**Band gaps for a set of crystals of space group Cm**

Using LDA in SIESTA, we obtained the band gaps of 18 crystals of space group Cm. The table shows them. Before these calculations, all structures had been relaxed with r2SCAN+D3(BJ). The mean atomic mass comes from the chemical formula, not from the calculations.

```
crystal     mean atomic mass (u)  band gap (eV)
NbWTe4                     131.2          0.000
W4Te3Se5                   126.1          0.850
Re4TeSe4S3                 107.0          0.000
W4Se5S3                    102.2          0.930
W5Se4S6                     95.2          0.978
In6Se5S                     93.0          0.310
ZrHf2Se4S2                  92.0          0.502
Ga6Te4SeS                   86.6          0.886
W4SeS7                      86.6          0.925
Ga2AsI                      85.3          0.000
Ga2InSe3                    81.9          0.481
SnSeS                       76.6          0.666
WMoSeS3                     75.8          0.909
Mo4Se5S3                    72.9          0.852
MgSn5O6                     59.5          0.723
ZrSnS4                      56.4          0.000
NbMoS4                      52.8          0.000
Si5Ge2C5                    28.8          0.000
```

Here, knowing the band gap says little about the mean atomic mass. The band gap of W4Te3Se5 (0.850 eV) is close to that of Mo4Se5S3 (0.852 eV). The mean atomic mass, however, is 126.1 u for W4Te3Se5 and 72.9 u for Mo4Se5S3.